Longitudinal speed of sound and formation energy for a set of crystals that contain magnesium

Calculations with MACE-MPA-0 in MACE provide the longitudinal speed of sound and formation energy of the 18 crystals that contain magnesium shown in the table below.

```
crystal         structure  longitudinal speed of sound (km/s)  formation energy (eV/atom)
MgGeAsP        I2_12_12_1                                5.13                     −0.2880
MgZn2HgO4              Pm                                4.71                     −1.5264
Mg7Mn               Fm-3m                                5.65                      0.1024
MgZnIn4O8           F-43m                                5.78                     −1.8461
LaMg2Ge2            P-3m1                                4.25                     −0.5083
Mg2AlAgS4           I-42m                                5.36                     −1.1030
Mg6TeSe5             P31m                                4.54                     −1.1996
Mg2ZrO4            spinel                                7.03                     −3.0550
MgHgC2O6              R-3                                5.06                     −1.6634
MgZnCd2S4            Amm2                                4.42                     −0.8456
MgZn2Se3             P3m1                                4.35                     −0.8944
Mg2ZrHf2TiO10          Cm                                6.21                     −3.3546
Mg3Zn4CdS8             Pm                                5.25                     −1.0076
Mg2SnPBr3          P4/mmm                                3.91                     −0.8748
MgWN2            P6_3/mmc                                5.29                     −0.7475
MgZnGeO4       I2_12_12_1                                6.02                     −2.0763
MgO              wurtzite                                8.22                     −2.7620
Mg6ZnCdO8            C2/m                                7.49                     −2.4181
```

- A higher longitudinal speed of sound is, for the most part, accompanied by a lower formation energy.
- Mg7Mn departs from this tendency. Its longitudinal speed of sound is higher than that of Mg6TeSe5 (5.65 km/s against 4.54 km/s), yet its formation energy is higher (0.1024 eV/atom against −1.1996 eV/atom).
- Another such case is that of MgGeAsP and MgZn2Se3. The longitudinal speed of sound of MgGeAsP, 5.13 km/s, is higher than that of MgZn2Se3, 4.35 km/s, whereas the formation energy of MgGeAsP (−0.2880 eV/atom) is higher than that of MgZn2Se3 (−0.8944 eV/atom).
- At the extremes of the table are Mg7Mn, whose formation energy of 0.1024 eV/atom is the highest formation energy listed, and Mg2ZrHf2TiO10, whose formation energy of −3.3546 eV/atom is the lowest formation energy.
- A mean formation energy of −2.3377 eV/atom is found for the 8 crystals that contain oxygen, as against −0.7366 eV/atom for the rest of the table.